## Calculated electron affinity and ionisation energy for films with (010) faces

Below are electron affinity and ionisation energy for 15 films with (010) faces. All numbers come from HSE06@PBE calculations run in GPAW 26.7.0. Geometries come from an earlier relaxation with r2SCAN.

```
crystal          crystal structure             film  electron affinity (eV)  ionisation energy (eV)
BaSe2(010)                    C2/c            7.2 Å                   2.740                   4.349
Al2GaSb3(010)                 Imm2           19.6 Å                   3.833                   4.991
CaH2(010)                     Pnma            5.4 Å                   0.877                   5.155
HgP4(010)                   P2_1/c           15.6 Å                   4.187                   5.249
TlBS3(010)                  P2_1/c           11.8 Å                   2.487                   5.345
SiGe(010)                       Cm  3.9 Å, H-capped                   2.587                   5.388
Zn2BeTeS2(010)                Imm2            5.9 Å                   3.641                   5.389
AlGa2As2P(010)                  Cm            7.9 Å                   3.809                   5.641
NaHO(010)                   P2_1/m            8.4 Å                   1.378                   5.664
AlBN2(010)                      Cm            6.7 Å                   2.548                   5.868
Ca2PbO4(010)                  Pbam            9.7 Å                   3.267                   6.187
MgCd2Te2Se(010)                 Cm            4.5 Å                   3.188                   6.221
CaZn3O4(010)                  Amm2           11.8 Å                   3.743                   6.702
MgZn2Se3(010)                 Imm2            6.1 Å                   3.607                   6.780
HfMoO5(010)                     Cm            3.8 Å                   3.668                   7.931
```

The ionisation energy and the electron affinity do not follow each other in any clear way here. The 4 crystals that contain oxygen have a mean ionisation energy of 6.621 eV. The others average 5.489 eV.